## Data on crystals of space group Pm that contain tellurium: band gap, density and volume per atom

Calculations with PBE in CP2K provided the band gap, density and volume per atom for the 7 crystals of space group Pm that contain tellurium in the following table. Mean atomic masses were obtained from the formulas, not from the calculations.

| crystal | band gap (eV) | mean atomic mass (u) | density (g/cm³) | volume per atom (Å³) |
|---|---|---|---|---|
| MgZnCd2TeS3 | 1.1 | 67 | 4.26 | 26.211 |
| Zn8Te3Se2S3 | 0.8 | 72 | 4.90 | 24.561 |
| Sn2TeS | 0.4 | 99 | 5.28 | 31.204 |
| Cd8Te3Se2S3 | 0.3 | 96 | 5.13 | 31.056 |
| Cd8Te5Se3 | 0.2 | 111 | 5.41 | 34.044 |
| TaNbTe5 | 0.0 | 130 | 5.93 | 36.451 |
| Hg8Te3Se2S3 | 0.0 | 140 | 7.32 | 31.794 |

Where the band gap is larger, the density is in most cases lower. One case against the tendency: Sn2TeS, with a larger band gap than Cd8Te3Se2S3 (0.4 eV against 0.3 eV), has a density of 5.28 g/cm³, which is higher than the 5.13 g/cm³ of Cd8Te3Se2S3. Replacing one element by the next heavier member of its group lowers the band gap each time: Zn8Te3Se2S3 0.8 eV, Cd8Te3Se2S3 0.3 eV, Hg8Te3Se2S3 0.0 eV. As calculated with PBE, volumes are usually slightly above measured values, so the densities are slightly low.